**Crystals of two elements: minimum direct gap, effective hole mass and effective electron mass**

For 10 crystals of two elements, the minimum direct gap, effective hole mass and effective electron mass were calculated with TPSS, using Quantum ESPRESSO. The values are given in the table below. All calculations were performed on structures previously relaxed with PBEsol.

```
crystal	minimum direct gap (eV)	hole mass (mₑ)	electron mass (mₑ)
CdS (wurtzite)	1.42	0.39	0.14
CuBr (wurtzite)	0.78	0.60	0.17
ZnS (wurtzite)	2.49	0.48	0.19
CuCl (wurtzite)	0.86	1.03	0.25
MgS (wurtzite)	3.72	0.71	0.27
BP (zinc blende)	3.70	0.29	0.31
MgS (rock salt)	4.18	0.51	0.36
BeS (wurtzite)	5.39	0.60	0.41
NaH (rock salt)	5.09	1.53	0.48
CaF2 (fluorite)	8.22	1.96	0.56
```

A larger effective electron mass tends to go with a larger minimum direct gap in this table. This does not hold for CuBr and CdS. The effective electron mass of CuBr is larger (0.17 mₑ against 0.14 mₑ), but its minimum direct gap is smaller (0.78 eV against 1.42 eV). The minimum direct gap ranges from 0.78 eV for CuBr to 8.22 eV for CaF2.